Crystals of space group Pm-3m compared by heat capacity at 300 K, formation energy and density

Calculations with PBEsol in VASP give the heat capacity at 300 K, formation energy and density of the 10 crystals of space group Pm-3m collected in the table.

```
crystal   isobaric heat capacity at 300 K (J/(K·mol of atoms))  formation energy (eV/atom)  density (g/cm³)
HfTi3N4                                                     19                       −1.93              7.9
Zr3InN4                                                     21                       −1.32              7.6
Zr4CN3                                                      20                       −1.74              7.2
Y3PbS4                                                      24                       −1.64              5.8
Mg3PbSe4                                                    25                       −0.98              5.4
Mg8GeSn3                                                    24                       −0.22              3.5
BaSr3Cl8                                                    25                       −2.57              3.3
CsK3F4                                                      26                       −2.67              3.2
Mg8SiGe3                                                    23                       −0.25              2.9
RbK3Cl4                                                     26                       −1.98              2.3
```

On the whole, the density is lower where the heat capacity at 300 K is higher, though the tendency is not without exceptions. An exception is Mg3PbSe4: its heat capacity at 300 K is higher than that of Mg8SiGe3 (25 J/(K·mol of atoms) against 23 J/(K·mol of atoms)), yet its density is higher (5.4 g/cm³ against 2.9 g/cm³). If we separate the 3 crystals that contain nitrogen from the rest, we find a mean heat capacity at 300 K of 20 J/(K·mol of atoms) for them and of 25 J/(K·mol of atoms) for the others.